### Electron affinity, band gap and ionisation energy across films that contain tellurium

Table of electron affinity, band gap and ionisation energy for 10 films that contain tellurium. The calculations were done in GPAW 26.7.0 with WC. The structures used here were relaxed with r2SCAN first.

| crystal | crystal structure | film | electron affinity (eV) | band gap (eV) | ionisation energy (eV) |
|---|---|---|---|---|---|
| MgZn2Te3(100) | Imm2 | 4.4 Å | 2.82 | 2.77 | 5.587 |
| Ca2TeSe(11-20) | R3m | 9.5 Å | 2.76 | 2.40 | 5.162 |
| Zn4TeSe2S(100) | I-42m | 5.7 Å | 3.73 | 2.05 | 5.782 |
| MgHg2Te3(100) | I-4m2 | 4.6 Å | 3.63 | 1.63 | 5.260 |
| ZnCdTeSe(11-20) | R3m | 8.6 Å | 4.05 | 1.44 | 5.491 |
| MgHgTeSe(11-20) | R3m | 6.7 Å | 3.92 | 1.44 | 5.354 |
| AgInTe2(110) | I-42d | 9.1 Å | 4.14 | 1.06 | 5.199 |
| HgZnTe2(11-20) | R3m | 11.1 Å | 4.12 | 0.90 | 5.020 |
| CdSiTeC(11-20) | R3m | 5.8 Å | 4.47 | 0.72 | 5.188 |
| TiRuTe(110) | half-Heusler | 8.6 Å | 3.83 | 0.26 | 4.092 |

Band gap and electron affinity tend to move in opposite directions here: where the band gap is larger, the electron affinity is mostly smaller. Not every pair follows it. For AgInTe2(110) the band gap is 1.06 eV and for TiRuTe(110) it is 0.26 eV, but the electron affinity of AgInTe2(110) (4.14 eV) is larger than that of TiRuTe(110) (3.83 eV). The band gap of MgZn2Te3(100) is largest in the table at 2.77 eV, while that of TiRuTe(110) is smallest at 0.26 eV.